Below are 8 films that contain hafnium with their surface energy and density of states near the Fermi level. We computed them with LDA, using GPAW 26.7.0.

```
crystal,crystal structure,film,surface energy (J/m²),DOS within 0.2 eV of the Fermi level (states/eV per atom)
HfGe2(001),Cmcm,3.7 Å,1.561,0.76
HfTiSi3Ge(100),C2,6.4 Å,1.978,0.57
ZrHfC2(110),P4/mmm,11.5 Å,2.051,0.19
Hf2Ti7(010),Amm2,13.6 Å,2.343,1.39
ZrHfN2(11-20),P-6m2,9.4 Å,3.051,0.50
ZrHf3N4(100),Imm2,4.7 Å,3.068,0.63
HfTiN2(11-20),P-6m2,7.5 Å,3.180,0.61
Hf3CN2(10-10),P-3m1,5.5 Å,3.357,0.53
```

The surface energy and the density of states near the Fermi level show no clear relation in this table. For the 4 crystals that contain nitrogen, the surface energy averages 3.164 J/m². The remaining crystals average 1.983 J/m². Across the table, the surface energy ranges from 1.561 J/m² for HfGe2(001) to 3.357 J/m² for Hf3CN2(10-10).